For 11 crystals that contain scandium I calculated the maximum zone-centre phonon frequency without LO shift and transverse speed of sound with PET-OMat-S+D3(BJ), using UPET 0.3.1, and collected the results below.

| crystal | max. phonon at Γ, no LO shift (cm⁻¹) | transverse speed of sound (km/s) |
|---|---|---|
| Y3Sc2InN6 (P2/m) | 624 | 4.410 |
| Sc2AlN3 (R3) | 710 | 4.153 |
| Sc4CdAs4S (R3m) | 369 | 1.021 |
| YScN2 (P-4m2) | 579 | 2.959 |
| Y2Sc3In2N7 (R3m) | 607 | 4.248 |
| YScGaN3 (P3m1) | 617 | 3.592 |
| YSc2N3 (C2/m) | 637 | 5.350 |
| Sc3Al2N5 (Immm) | 712 | 6.120 |
| ScAl5N6 (C2/m) | 763 | 6.741 |
| ScInN2 (P-4m2) | 583 | 2.926 |
| Sc6AlInN8 (C2/m) | 649 | 5.433 |

Crystals with a higher maximum zone-centre phonon frequency without LO shift mostly have a higher transverse speed of sound as well, though not in every case. This does not hold for Sc2AlN3 and Y3Sc2InN6, though: the maximum zone-centre phonon frequency without LO shift of Sc2AlN3 is higher (710 cm⁻¹ compared with 624 cm⁻¹), yet its transverse speed of sound is lower than that of Y3Sc2InN6 (4.153 km/s compared with 4.410 km/s). The 4 crystals that contain aluminium have a mean transverse speed of sound of 5.612 km/s, the others one of 3.501 km/s.